Table of density and lattice parameter b for crystals of space group P2/c that contain oxygen

For 7 crystals of space group P2/c that contain oxygen, the density and lattice parameter b were calculated with LDA, using GPAW 26.7.0, and are summarised in the table.

```
crystal  density (g/cm³)   b (Å)
NiWO4                8.5  5.5539
YTaO4                7.9  5.3339
ScTaO4               7.2  5.6031
NbInO4               6.5  5.7172
NbGaO4               6.0  5.5310
NbAlO4               5.2  5.3878
ScNbO4               5.0  5.5802
```

For the crystals listed, the lattice parameter b shows no clear dependence on the density.